Calculated work function, mean nearest-neighbour distance, density of states near the Fermi level and surface energy for 6 films that contain carbon are given in the table. The calculations used PBEsol as implemented in the unnamed code.

| crystal | crystal structure | film | work function (eV) | mean nearest-neighbour distance (Å) | DOS within 0.2 eV of the Fermi level (states/eV per atom) | surface energy (J/m²) |
|---|---|---|---|---|---|---|
| YC2(001) | I4/mmm | 9.2 Å | 4.5 | 1.65 | 0.353 | 1.21 |
| ThPt2B2C(100) | I4/mmm | 7.6 Å | 4.5 | 1.90 | 0.734 | 2.30 |
| Hf2Ti2C3N(11-20) | R-3m | 6.3 Å | 3.4 | 2.05 | 0.425 | 3.42 |
| ZrTiC2(11-20) | R-3m | 6.4 Å | 3.4 | 2.06 | 0.229 | 3.43 |
| Ta2CN(110) | Cmc2_1 | 4.1 Å | 3.2 | 2.08 | 0.725 | 2.95 |
| Si2Ge3C(11-20) | P3m1 | 5.6 Å | 4.7 | 2.15 | 0.243 | 0.76 |

Of the crystals listed, Si2Ge3C(11-20) has the largest work function, at 4.7 eV, while Ta2CN(110) has the smallest, at 3.2 eV. As a rule, though not without exceptions, a larger work function goes together with a lower surface energy in this table. An exception is ZrTiC2(11-20): its work function (3.4 eV) is larger than that of Ta2CN(110) (3.2 eV), yet its surface energy (3.43 J/m²) is higher than that of Ta2CN(110) (2.95 J/m²).